**Crystals of space group I4/mmm: calculated volume per atom, effective electron mass, effective hole mass and minimum direct gap**

The table below lists the volume per atom, effective electron mass, effective hole mass and minimum direct gap of 7 crystals of space group I4/mmm, which I calculated with PBE in CP2K.

```
crystal     volume per atom (Å³)  electron mass (mₑ)  hole mass (mₑ)  minimum direct gap (eV)
MgPb2SeS2                 25.516               0.242             0.4                     1.21
Sc2SeO2                   15.018               2.909             0.5                     1.96
SrLi2Nb2O7                12.262               0.412             1.7                     1.97
Sc2SO2                    14.251               4.728             0.6                     2.27
La2MgO4                   14.008               0.494             2.0                     2.57
Sr2SnO4                   15.682               0.345             1.4                     2.58
CdPb2F6                   16.344               0.445             1.1                     4.04
```

MgPb2SeS2 has the largest volume per atom in the table, at 25.516 Å³, and SrLi2Nb2O7 the smallest volume per atom, at 12.262 Å³. Sorting the table by effective hole mass puts most crystals in roughly the reverse order by volume per atom, so a larger effective hole mass usually means a smaller volume per atom. Not every crystal fits. Compared with Sc2SO2, Sr2SnO4 has a larger effective hole mass (1.4 mₑ versus 0.6 mₑ) but a larger volume per atom (15.682 Å³ versus 14.251 Å³). A further counterexample is CdPb2F6 compared with Sc2SeO2. The effective hole mass of CdPb2F6 is larger (1.1 mₑ vs. 0.5 mₑ), while its volume per atom of 16.344 Å³ is larger than the 15.018 Å³ I computed for Sc2SeO2.